Elemental crystals and their calculated density and volume per atom

The following values of density and volume per atom were obtained from PBE calculations in VASP 6.6.1 for 19 elemental crystals.

| crystal | structure | density (g/cm³) | volume per atom (Å³) |
|---|---|---|---|
| Be | P-3 | 1.9 | 7.91 |
| Cr | Fmmm | 7.2 | 12.03 |
| Re | I4/mmm | 20.6 | 15.01 |
| Pd | Cmmm | 10.7 | 16.58 |
| Si | I4_122 | 2.6 | 17.99 |
| P | Ia-3 | 2.8 | 18.54 |
| Li | P4 | 0.6 | 19.92 |
| P | P2_1/c | 2.4 | 21.29 |
| Mo | diamond | 6.9 | 23.05 |
| Ge | F-43m | 5.1 | 23.86 |
| Se | Im-3m | 5.2 | 25.12 |
| Sn | P4/nmm | 7.1 | 27.60 |
| Pr | bcc | 8.0 | 29.12 |
| Pb | Cmcm | 10.5 | 32.78 |
| Gd | fcc | 7.9 | 32.91 |
| Sb | P6_422 | 5.6 | 36.11 |
| Br | C2/m | 2.9 | 45.03 |
| I | Cmmm | 4.4 | 47.79 |
| Ca | P4/mbm | 1.3 | 49.95 |

Within this table, the volume per atom and the density appear to be unrelated. Dividing the mean atomic mass, in u, by the volume per atom, in Å³, and multiplying by 1.6605 yields the density in g/cm³. The density is highest for Re, at 20.6 g/cm³, and lowest for Li, at 0.6 g/cm³.